A table of mean nearest-neighbour distance and band gap for crystals of space group C2/m that contain sulfur

We calculated the mean nearest-neighbour distance and band gap for 7 crystals of space group C2/m that contain sulfur, using PBE in Quantum ESPRESSO 7.5, and collected the results in the table that follows.

```
crystal	mean nearest-neighbour distance (Å)	band gap (eV)
CoMo2S4	2.3320	0.000
ZrCS	1.9178	0.000
S	2.2776	0.000
MnFeS2O8	1.5888	0.352
TlBiSeS	2.9849	0.417
Pb3SeS2	3.0122	0.449
Pb6Te3Se2S	3.1102	0.623
```

There is a tendency here: where the band gap is larger, the mean nearest-neighbour distance is usually larger too. An exception is MnFeS2O8: its band gap is larger than that of CoMo2S4 (0.352 eV against 0.000 eV), yet its mean nearest-neighbour distance is smaller (1.5888 Å against 2.3320 Å). Of the crystals here, 3 contain selenium. Their mean band gap is 0.496 eV, against 0.088 eV for the others.